Volume per atom and elastic constant C11 of crystals that contain antimony

For 7 crystals that contain antimony, the table gives the volume per atom and elastic constant C11. These are calculated values, obtained with PET-OMAD-S in UPET.

| crystal | structure | volume per atom (Å³) | C11 (GPa) |
|---|---|---|---|
| SrGaSb | R3 | 29.936 | 16.4 |
| Al2Ga3Sb4As | R3m | 27.602 | 92.8 |
| BaHfAg2Sb4 | P4mm | 25.163 | 88.7 |
| Al2InSbP2 | P3m1 | 24.369 | 98.2 |
| Ga6Sb2AsP3 | P3m1 | 23.145 | 113.5 |
| Ga4SbPN2 | I-42m | 16.916 | 154.2 |
| Ga2InSbN2 | P3m1 | 16.816 | 189.3 |

- Of all the crystals in the table, Ga2InSbN2 has the highest elastic constant C11, 189.3 GPa, and SrGaSb the lowest, 16.4 GPa.
- On the whole, the elastic constant C11 is lower where the volume per atom is larger, although this is a tendency and not a strict rule.
- Al2Ga3Sb4As and BaHfAg2Sb4 go against the tendency. Although the volume per atom of Al2Ga3Sb4As is larger (27.602 Å³ versus 25.163 Å³), its elastic constant C11 is higher than that of BaHfAg2Sb4 (92.8 GPa versus 88.7 GPa).